## Calculated band gap, ionisation energy and surface energy of films that contain gallium

Calculated values of band gap, ionisation energy and surface energy for 12 films that contain gallium are collected in the table. All calculations used PBEsol and were run in the unnamed code.

| crystal | crystal structure | film | band gap (eV) | ionisation energy (eV) | surface energy (J/m²) |
|---|---|---|---|---|---|
| AlGa4As5(11-20) | R3m | 6.0 Å | 0.157 | 5.083 | 0.76 |
| Ga2AsN(11-20) | R3m | 5.4 Å | 0.354 | 4.952 | 0.53 |
| AlGaIn4As6(010) | Cm | 12.6 Å | 0.710 | 4.867 | 0.57 |
| Ga2AsP(110) | I-42d | 13.7 Å | 0.738 | 5.091 | 0.80 |
| AlGa4InAs6(010) | Cm | 12.2 Å | 0.803 | 5.043 | 0.65 |
| GaIn3As4(010) | Cm | 8.5 Å | 0.923 | 4.939 | 0.54 |
| GaP(110) | zinc blende | 17.3 Å | 0.956 | 5.298 | 0.89 |
| Ga2HgSe2(010) | C2/m | 3.7 Å | 1.267 | 5.062 | 0.40 |
| ZnGaAgSe3(010) | Cm | 8.0 Å | 1.516 | 5.599 | 0.31 |
| NbGaO4(001) | P2/c | 9.9 Å | 2.584 | 6.949 | 1.31 |
| TaGaO4(001) | P2/c | 12.4 Å | 2.956 | 6.912 | 1.49 |
| Al3GaO6(11-20) | R-3 | 7.3 Å | 3.220 | 7.740 | 1.61 |

The lowest ionisation energy, 4.867 eV, belongs to AlGaIn4As6(010), and the highest, 7.740 eV, to Al3GaO6(11-20). Crystals with a larger band gap tend to have a higher ionisation energy as well.

One departure from this trend concerns GaIn3As4(010) and AlGa4As5(11-20). Although the band gap of GaIn3As4(010) is larger (0.923 eV versus 0.157 eV), its ionisation energy is lower (4.939 eV versus 5.083 eV). A further exception is Ga2HgSe2(010), which has a larger band gap than Ga2AsP(110) (1.267 eV against 0.738 eV) but a lower ionisation energy (5.062 eV against 5.091 eV). Of the crystals listed, 3 contain oxygen. Their ionisation energy averages 7.200 eV, that of the others 5.104 eV.